## Table of surface energy, work function and mean nearest-neighbour distance for films with (001) faces that contain tin

For this exercise we computed the surface energy, work function and mean nearest-neighbour distance of 14 films with (001) faces that contain tin with PBE, using VASP, and collected the results in the following table.

```
crystal         crystal structure    film  surface energy (J/m²)  work function (eV)  mean nearest-neighbour distance (Å)
Ca2Sn(001)                   Pnma   9.6 Å                   0.92               3.091                                 3.20
Sn(001)                    I4/mmm  10.5 Å                   0.41               4.026                                 3.26
In2AuSn2(001)                C2/m   6.4 Å                   0.28               4.102                                 2.96
PtSn4(001)                   Ccce  13.1 Å                   0.59               4.200                                 2.74
PdSn4(001)                   Ccce  13.1 Å                   0.62               4.211                                 2.74
SnSb(001)               rock salt   9.3 Å                   0.30               4.238                                 3.03
Ni3Cu2Sn2(001)               C2/m   9.7 Å                   1.05               4.244                                 2.45
Ag3Sn(001)                   Pmmn  10.5 Å                   0.55               4.349                                 2.93
Ni3Sn2Sb2(001)               C2/m  15.6 Å                   0.67               4.396                                 2.59
CuAuSn2(001)                 Pnnm   6.5 Å                   0.72               4.433                                 2.71
CuAuSn(001)                I4/mmm  12.8 Å                   0.61               4.438                                 2.75
NiCu2Sn(001)                 Cmcm   6.5 Å                   1.01               4.503                                 2.61
SnTeS(001)                  F-43m  11.3 Å                   0.15               5.152                                 2.70
SnO2(001)                I4_1/amd  20.8 Å                   1.39               6.370                                 2.09
```

As for the mean nearest-neighbour distance, the two ends of the range are marked by Sn(001) with 3.26 Å and by SnO2(001) with 2.09 Å. On the whole, the mean nearest-neighbour distance falls as the work function rises: where the work function is larger, the mean nearest-neighbour distance is usually smaller. Not every pair follows the trend. Compare CuAuSn(001) and Ni3Cu2Sn2(001): the work function is 4.438 eV for CuAuSn(001) and 4.244 eV for Ni3Cu2Sn2(001), while the mean nearest-neighbour distance is 2.75 Å and 2.45 Å, so here the mean nearest-neighbour distance is larger for the crystal whose work function is larger.